# Lattice thermal conductivity at 300 K and mean nearest-neighbour distance of crystals of space group I-4m2

Logged here are 6 crystals of space group I-4m2 with their lattice thermal conductivity at 300 K and mean nearest-neighbour distance, computed at the PET-OMAD-S level using UPET. The column of mean atomic mass comes from the chemical formula, not from the calculations.

```
crystal    lattice thermal conductivity at 300 K (W/(m K))  mean atomic mass (u)  mean nearest-neighbour distance (Å)
MgZn2S3                                              15.96                 41.87                               2.3466
Al2GaAs2P                                            26.16                 50.75                               2.4166
AlGa2As3                                             26.57                 65.20                               2.4549
AlGa2Sb3                                             27.94                 88.62                               2.6500
Al2BP3                                               48.58                 26.28                               2.1984
Al2GaN3                                             110.02                 27.62                               1.9041
```

There is a general tendency in the table for a higher mean atomic mass to go with a larger mean nearest-neighbour distance, although it does not hold for every pair. Compare Al2GaN3 and Al2BP3. Although Al2GaN3 has the higher mean atomic mass (27.62 u, with 26.28 u for Al2BP3), its mean nearest-neighbour distance is smaller, at 1.9041 Å against 2.1984 Å. The mean nearest-neighbour distance is largest for AlGa2Sb3 (2.6500 Å) and smallest for Al2GaN3 (1.9041 Å).